The following table holds the defect formation energy, maximum shift of a host atom and outward shift of the neighbours of 13 calcium vacancies. The values come from calculations in SevenNet with SevenNet-l3i5.

```
crystal    crystal structure                                                                defect  defect formation energy (eV)  max. shift of a host atom (Å)  mean outward shift of neighbours (Å)
CaPbF4                  R-3m  Ca vacancy, −1% biaxial strain in the (0001) plane, cell of 23 atoms                          10.2                          0.447                                 0.394
CaZnF4                I4_1/a                                          Ca vacancy, cell of 23 atoms                          13.1                          0.484                                 0.281
CaSc2CO2              I4/mmm                                          Ca vacancy, cell of 29 atoms                           2.8                          0.270                                 0.269
CaCN2                   R-3m                                          Ca vacancy, cell of 31 atoms                           6.4                          0.239                                 0.234
SrCaTi2O6              I-42m                                          Ca vacancy, cell of 39 atoms                           8.1                          0.230                                 0.191
CsCaF3      cubic perovskite                                          Ca vacancy, cell of 34 atoms                          12.2                          0.316                                 0.189
Ca3PbF8               P4/mmm                            Ca vacancy (site 2 of 2), cell of 23 atoms                          11.0                          0.604                                 0.182
CaCd3O4               P4/mmm                                          Ca vacancy, cell of 31 atoms                           7.2                          0.195                                 0.143
CaCuO2                P4/mmm                                          Ca vacancy, cell of 31 atoms                           6.7                          0.149                                 0.140
Ca6SeSO4               P-3m1                    Ca vacancy (next to 3 O and 3 S), cell of 35 atoms                           4.9                          0.248                                 0.128
CaClF                      –                    Ca vacancy (next to 6 Cl), sheet, cell of 35 atoms                           7.7                          0.149                                 0.093
CaCo2P2               I4/mmm                                          Ca vacancy, cell of 24 atoms                           2.7                          0.018                                −0.003
Ca2Ge2Sn              P4/mbm                                          Ca vacancy, cell of 29 atoms                           2.2                          0.066                                −0.016
```

As a tendency, the crystals with the larger outward shifts of the neighbours also have the larger maximum shifts of a host atom. The Ca vacancy in CaSc2CO2 and the Ca vacancy in Ca3PbF8 depart from this tendency. The outward shift of the neighbours of the Ca vacancy in CaSc2CO2 is larger (0.269 Å against 0.182 Å), but its maximum shift of a host atom is smaller (0.270 Å against 0.604 Å). Likewise, the Ca vacancy in CaCN2 has a larger outward shift of the neighbours than the Ca vacancy in CsCaF3 (0.234 Å against 0.189 Å) and still shows a smaller maximum shift of a host atom (0.239 Å against 0.316 Å). The outward shift of the neighbours is largest for the Ca vacancy in CaPbF4, at 0.394 Å, and smallest for the Ca vacancy in Ca2Ge2Sn, at −0.016 Å. The energies listed are for neutral defects, taking the pure elements as the source and sink of atoms.